## Crystals that contain manganese: Young's modulus and maximum zone-centre phonon frequency without LO shift

UPET calculations with PET-OMat-S provided the Young's modulus and maximum zone-centre phonon frequency without LO shift of the 11 crystals that contain manganese in the table.

```
crystal                   Young's modulus (GPa)  max. phonon at Γ, no LO shift (cm⁻¹)
NbMnC (I-4m2)                               144                                   768
LaMnCoGe2 (I-4m2)                           127                                   270
MnFeNi3Ir3 (P-4m2)                          271                                   249
TaMnAlNi (F-43m)                            181                                   308
SrMn2O4 (I4_1/a)                            102                                   606
Mn2FeNi12Pd (Pmmm)                          222                                   281
Mn2NiPt (Pmmm)                              149                                   267
VMnB8 (P2/m)                                523                                   901
La2VMnO6 (R-3)                               57                                   636
YMnS3 (cubic perovskite)                     68                                   388
BaHfMn2O6 (R3)                              139                                   593
```

The values show no systematic dependence of the Young's modulus on the maximum zone-centre phonon frequency without LO shift. The maximum zone-centre phonon frequency without LO shift ranges from 249 cm⁻¹ for MnFeNi3Ir3 to 901 cm⁻¹ for VMnB8.